### Table of volume per atom, density and minimum direct gap for crystals that contain tin

This table holds calculated volume per atom, density and minimum direct gap for 13 crystals that contain tin. The method was rev-vdW-DF2, run in VASP.

| crystal | structure | volume per atom (Å³) | density (g/cm³) | minimum direct gap (eV) |
|---|---|---|---|---|
| SnPb3O4 | Pmm2 | 19.783 | 8.4 | 2.15 |
| SnPbO2 | P4mm | 18.980 | 7.8 | 1.89 |
| GeSnBi2Te5 | R3m | 33.064 | 7.0 | 0.37 |
| ScTaSn2O6 | Pmm2 | 13.774 | 6.7 | 2.16 |
| SnTe | Cmc2_1 | 32.045 | 6.4 | 0.67 |
| SnO | Pbcm | 18.153 | 6.2 | 1.90 |
| Ge2SnTe2Se | P3m1 | 27.603 | 6.0 | 0.49 |
| ZnSn5O6 | P4mm | 17.759 | 5.9 | 1.31 |
| HfSn2Se3S3 | P3m1 | 24.123 | 5.7 | 0.87 |
| GeSnSe2 | Pmn2_1 | 25.427 | 5.7 | 0.78 |
| VSn2SbO6 | Amm2 | 15.995 | 5.3 | 1.22 |
| Mg4SnTeSe4 | R3m | 22.992 | 4.8 | 1.38 |
| GeSnS2 | P4/nmm | 23.519 | 4.5 | 0.42 |

Where the volume per atom is larger, the minimum direct gap is mostly smaller. SnPb3O4 and VSn2SbO6 break the tendency. With 19.783 Å³, the volume per atom of SnPb3O4 is larger than the 15.995 Å³ of VSn2SbO6. Its minimum direct gap, 2.15 eV, is larger than the 1.22 eV of VSn2SbO6. The minimum direct gap ranges from 0.37 eV for GeSnBi2Te5 to 2.16 eV for ScTaSn2O6. 6 crystals in the table contain oxygen. Their mean minimum direct gap is 1.77 eV. The others average 0.71 eV.